For 17 crystals that contain zinc we ran r2SCAN calculations in VASP. The table shows the resulting minimum direct gaps. Before running these calculations, we relaxed all structures with PBEsol. The mean atomic mass in the table is not a calculated result. It follows directly from the formula.

<table>
<tr><th>crystal</th><th>minimum direct gap (eV)</th><th>mean atomic mass (u)</th></tr>
<tr><td>BaZnF4 (Cmc2_1)</td><td>5.45</td><td>46.45</td></tr>
<tr><td>Hf4Zn3SnO12 (Im-3)</td><td>4.16</td><td>61.04</td></tr>
<tr><td>HfZn2SnO6 (P2_1/c)</td><td>3.15</td><td>52.40</td></tr>
<tr><td>Zn2As2O7 (C2/m)</td><td>2.94</td><td>35.69</td></tr>
<tr><td>Sc2Zn3O6 (R3m)</td><td>2.51</td><td>34.73</td></tr>
<tr><td>MgZnO2 (P-4m2)</td><td>2.50</td><td>30.42</td></tr>
<tr><td>Zn3SeS2 (P3m1)</td><td>2.18</td><td>56.54</td></tr>
<tr><td>Mg2ZnCdTe4 (Cm)</td><td>2.00</td><td>92.10</td></tr>
<tr><td>MgZn2CdTe4 (Cm)</td><td>1.79</td><td>97.23</td></tr>
<tr><td>ZnPbTe2 (R3m)</td><td>1.70</td><td>131.94</td></tr>
<tr><td>CaZn5O6 (R3)</td><td>1.67</td><td>38.58</td></tr>
<tr><td>MgZn4O5 (I-4)</td><td>1.67</td><td>36.58</td></tr>
<tr><td>MgZnCd2Se4 (P3m1)</td><td>1.58</td><td>78.80</td></tr>
<tr><td>MgZn7O8 (Pm)</td><td>1.37</td><td>38.12</td></tr>
<tr><td>ZnPbSeS (R3m)</td><td>1.05</td><td>95.90</td></tr>
<tr><td>Zn2In2CdO6 (R3m)</td><td>0.71</td><td>51.71</td></tr>
<tr><td>Zn3Cd2O5 (I-4m2)</td><td>0.45</td><td>50.10</td></tr>
</table>

- Among these crystals, BaZnF4 has the largest minimum direct gap (5.45 eV) and Zn3Cd2O5 the smallest (0.45 eV).
- We do not see any clear link between minimum direct gap and mean atomic mass for these crystals.
- ZnPbTe2 and CaZn5O6 almost match in minimum direct gap, at 1.70 eV and 1.67 eV, but differ clearly in mean atomic mass, at 131.94 u and 38.58 u.
- Crystals that contain cadmium (5 of them) have a mean minimum direct gap of 1.31 eV, whereas the other crystals average 2.53 eV.

A calculated crystal is not always one that can be made. Some of the crystals here exist only on paper, and calculations like these cannot settle the question.